The ionisation energy, surface energy, electron affinity and band gap of films with (010) faces

In the table, 7 films with (010) faces appear with their ionisation energy, surface energy, electron affinity and band gap. Each value was calculated with r2SCAN in the unnamed code.

| crystal | crystal structure | film | ionisation energy (eV) | surface energy (J/m²) | electron affinity (eV) | band gap (eV) |
|---|---|---|---|---|---|---|
| NaHO(010) | P2_1/m | 11.8 Å | 4.4 | 0.509 | 1.1 | 3.2 |
| Li3Al2GaO6(010) | C2/m | 12.8 Å | 6.2 | 2.192 | 2.1 | 4.2 |
| ScAlN2(010) | Pna2_1 | 6.8 Å | 4.7 | 1.890 | 1.8 | 3.0 |
| MgZnO2(010) | Pmc2_1 | 11.2 Å | 5.2 | 1.425 | 3.0 | 2.2 |
| SnSiO4(010) | Cmmm | 6.4 Å | 7.8 | 1.216 | 5.5 | 2.4 |
| Ba3P4(010) | Fdd2 | 13.8 Å | 2.8 | 0.520 | 2.2 | 0.7 |
| HfO2(010) | Pnma | 8.2 Å | 7.4 | 1.525 | 3.0 | 4.4 |

- When the crystals were compared by ionisation energy and by electron affinity, a higher ionisation energy was mostly matched by a larger electron affinity.
- This did not hold for ScAlN2(010) and Ba3P4(010). Although the ionisation energy was higher for ScAlN2(010) (4.7 eV) than for Ba3P4(010) (2.8 eV), the electron affinity of ScAlN2(010) (1.8 eV) was smaller than that of Ba3P4(010) (2.2 eV).
- The electron affinity was largest for SnSiO4(010) and smallest for NaHO(010), with values of 5.5 eV and 1.1 eV.